Data brief on crystals that contain silver: band gaps

I ran LDA calculations in PySCF on 10 crystals that contain silver, and the table below collects their band gaps. Before these calculations, all structures were relaxed with PBE. The column for mean atomic mass is derived from each formula, not computed. Band gaps calculated with LDA are usually smaller than measured ones.

| crystal | structure | mean atomic mass (u) | band gap (eV) |
|---|---|---|---|
| Li3AgB4C4 | P2/m | 18.33 | 0.41 |
| KAg2PS4 | I-42m | 51.76 | 0.94 |
| KAg2SbS4 | I-42m | 63.10 | 0.33 |
| AlAg | WC type | 67.43 | 0.00 |
| KTaAg2S4 | I-42m | 70.50 | 1.30 |
| AgCl | rock salt | 71.66 | 0.27 |
| CoAg | Cmmm | 83.40 | 0.00 |
| CoAg | CsCl type | 83.40 | 0.00 |
| AgRh | P4/mmm | 105.39 | 0.00 |
| AgTe | rock salt | 117.73 | 0.00 |

Averaged over the 3 crystals that contain potassium, the band gap is 0.86 eV, against 0.10 eV for the rest. As a rule, the mean atomic mass is lower where the band gap is larger, with some exceptions. KTaAg2S4 and Li3AgB4C4 do not fit the tendency. With 1.30 eV against 0.41 eV, KTaAg2S4 has the larger band gap, while its mean atomic mass of 70.50 u is higher than the 18.33 u of Li3AgB4C4.